# Mean nearest-neighbour distance and work function for a set of films that contain magnesium

The table below lists the mean nearest-neighbour distance and work function of 6 films that contain magnesium, all calculated with LDA in the unnamed plane-wave code.

<table>
<tr><th>crystal</th><th>crystal structure</th><th>film</th><th>mean nearest-neighbour distance (Å)</th><th>work function (eV)</th></tr>
<tr><td>Mg2ZnAl3(11-20)</td><td>–</td><td>9 Å, Zn at the surface</td><td>2.71</td><td>4.48</td></tr>
<tr><td>Mg2Al3In(11-20)</td><td>–</td><td>9 Å, In at the surface</td><td>2.83</td><td>4.31</td></tr>
<tr><td>Mg2Al3Pb(11-20)</td><td>–</td><td>9 Å, Pb at the surface</td><td>2.81</td><td>4.13</td></tr>
<tr><td>BaMg2(10-10)</td><td>P6_3/mmc</td><td>16.8 Å</td><td>3.27</td><td>2.62</td></tr>
<tr><td>Mg3Mn3Ir2(0001)</td><td>–</td><td>8 Å, Mg at the surface</td><td>2.41</td><td>4.32</td></tr>
<tr><td>MgAl(11-20)</td><td>–</td><td>9 Å, Mg at the surface</td><td>2.84</td><td>3.74</td></tr>
</table>

On the whole, a larger work function goes with a smaller mean nearest-neighbour distance in this table. Against this trend, Mg2ZnAl3(11-20) has a larger work function than Mg3Mn3Ir2(0001) (4.48 eV and 4.32 eV), but a mean nearest-neighbour distance that is larger, 2.71 Å as opposed to 2.41 Å. Mg2ZnAl3(11-20) has the largest work function in the table, 4.48 eV, and BaMg2(10-10) the smallest work function, 2.62 eV.